### A computational survey of surface energy and mean nearest-neighbour distance in films that contain nickel

The table gives the surface energy and mean nearest-neighbour distance of 17 films that contain nickel, all of which I computed at the SevenNet-0 level using SevenNet.

```
crystal          crystal structure    film  surface energy (J/m²)  mean nearest-neighbour distance (Å)
NiPt3S4(110)                  Pmmm  14.9 Å                    0.4                               2.2536
ZnInNiSb(11-20)               P3m1   6.4 Å                    0.6                               2.5349
NiSi2(111)                fluorite  15.7 Å                    0.8                               2.3325
LaNi2Si(11-20)                R-3m   8.0 Å                    1.0                               2.4290
YNi(010)                      Pnma   8.1 Å                    1.1                               2.5860
NiSi(001)                     Pnma   5.6 Å                    1.4                               2.2551
AlNiCu2(110)                 F-43m   6.0 Å                    1.4                               2.4561
AlNiAg(110)                   I4mm   4.2 Å                    1.4                               2.4672
NiPt3(111)              Cu3Au type   4.5 Å                    1.5                               2.5821
FeNiB2(010)                 Pmn2_1  10.2 Å                    1.5                               1.9338
NiPtSi2(010)                Pmc2_1  17.6 Å                    1.6                               2.3408
NiCu(110)                   P4/mmm   7.0 Å                    1.7                               2.4626
Al2NiRu(110)                P4/mmm   4.2 Å                    1.7                               2.4568
Ni2Si(010)                    Pnma   5.6 Å                    1.7                               2.2988
AlNi(100)                     C2/m  16.0 Å                    1.9                               2.4326
VNiPt(010)                    Imm2   9.1 Å                    2.1                               2.5241
FeNiB(010)                    Ima2   7.5 Å                    2.4                               2.0071
```

YNi(010) shows the largest mean nearest-neighbour distance in the table, 2.5860 Å, while FeNiB2(010) shows the smallest, 1.9338 Å. In these data, knowing the surface energy of a crystal says little about its mean nearest-neighbour distance.